For 12 films that contain gallium, the band gap and ionisation energy were obtained from PBEsol calculations carried out in VASP, and the results are compiled below.

| crystal | crystal structure | film | band gap (eV) | ionisation energy (eV) |
|---|---|---|---|---|
| GaAlN2(11-20) | – | 8 Å, Ga at the surface | 2.140 | 5.8 |
| AlGa2P3(100) | C2 | 11.6 Å | 1.078 | 5.4 |
| Ga2Se3(0001) | P6_122 | 12.8 Å | 1.023 | 5.8 |
| GaCuS2(110) | I-42d | 5.6 Å | 0.906 | 5.5 |
| Ga2BSb2As(100) | Imm2 | 4.0 Å | 0.848 | 4.8 |
| AlGa2As2P(010) | Imm2 | 17.8 Å | 0.800 | 5.2 |
| Al2GaP2N(010) | – | 12 Å, N at the surface | 0.758 | 4.8 |
| AlGaInBiSb4(100) | I-4 | 6.4 Å | 0.646 | 4.8 |
| AlGaPN(11-20) | R3m | 6.9 Å | 0.635 | 4.8 |
| Ga4AsPN2(11-20) | – | 7 Å, P at the surface | 0.629 | 5.1 |
| GaInCu2O4(11-20) | P-3m1 | 6.3 Å | 0.540 | 4.9 |
| AlGa2SbAs2(010) | Imm2 | 10.3 Å | 0.456 | 4.8 |

The upper end of the band gap range is occupied by GaAlN2(11-20) (2.140 eV) and the lower end by AlGa2SbAs2(010) (0.456 eV). A broad positive correlation between band gap and ionisation energy is observed, with a larger band gap mostly going together with a higher ionisation energy. One counterexample is found in Ga2BSb2As(100), whose band gap is larger than that of Ga4AsPN2(11-20) (0.848 eV against 0.629 eV) while its ionisation energy is lower (4.8 eV against 5.1 eV).